Here are 14 crystals that contain hafnium. We calculated their minimum direct gaps with MS2, using VASP 6.6.1. We didn't relax the structures in this step. They'd been relaxed with PBE before. One column doesn't come from the calculations: the mean atomic mass. You get that from the formula.

```
crystal,minimum direct gap (eV),mean atomic mass (u)
Cs4HfSnI12 (R-3m),1.0,130.65
ZrHfGe2Se8 (P2),0.9,87.23
HfSnPb2O6 (P4/mmm),2.5,80.76
HfO2 (Pca2_1),4.7,70.16
HfO2 (P4_2/nmc),4.9,70.16
CsYHf2O6 (P4/mmm),3.5,67.48
Sr2HfPbO6 (Pmm2),1.4,65.69
Ba2HfTiO6 (P4/mmm),2.3,59.70
HfGaN2F (P-6m2),1.6,59.05
ZrHfGe2S8 (P2),1.6,55.95
Sr2ZrHfO6 (Pmm2),4.1,54.09
Hf3Si3N8 (Pm),2.4,52.27
ZrHf2TiO8 (Pmm2),2.7,52.01
HfSi6C7 (R3m),1.5,30.79
```

What about the minimum direct gap and the mean atomic mass? In this table I don't see a clear link between them. Mean minimum direct gap: 3.3 eV for the 8 crystals that contain oxygen, 1.5 eV for the others. For the minimum direct gap, the two ends are HfO2 (P4_2/nmc) at 4.9 eV and ZrHfGe2Se8 at 0.9 eV.